Below are 15 crystals of space group P-3m1. Their Fermi velocities come from LAK calculations carried out in VASP. The structures used here had first been relaxed with PBEsol. The mean atomic mass is not a result of the calculations. It follows from the formula.

| crystal | mean atomic mass (u) | mean Fermi velocity (×10⁵ m/s) |
|---|---|---|
| NiPtS2 | 79.5 | 3.3 |
| NiPbS2 | 82.5 | 4.1 |
| ZrMoN2 | 53.8 | 3.7 |
| ZrWN2 | 75.8 | 4.0 |
| In2Ni | 96.1 | 6.3 |
| NiSnS2 | 60.4 | 4.7 |
| ZrCrN2 | 42.8 | 5.6 |
| Pd2Pt | 136.0 | 3.2 |
| ZnFeTe2 | 94.1 | 4.7 |
| NbMoN2 | 54.2 | 6.3 |
| CuAgSn2 | 102.2 | 10.8 |
| TaMoN2 | 76.2 | 6.3 |
| Al2Ni | 37.6 | 6.6 |
| ZrTaN2 | 75.0 | 5.3 |
| CuAuSn2 | 124.5 | 12.1 |

CuAuSn2 has the highest Fermi velocity in the table, 12.1 ×10⁵ m/s, and Pd2Pt the lowest, 3.2 ×10⁵ m/s. Sorting the crystals by Fermi velocity gives no clear pattern in their mean atomic mass. The 3 crystals that contain tin have a mean Fermi velocity of 9.2 ×10⁵ m/s, the others one of 5.0 ×10⁵ m/s. Replacing one element by the next one down its group does not shift the Fermi velocity the same way each time: ZrCrN2 5.6 ×10⁵ m/s, ZrMoN2 3.7 ×10⁵ m/s, ZrWN2 4.0 ×10⁵ m/s.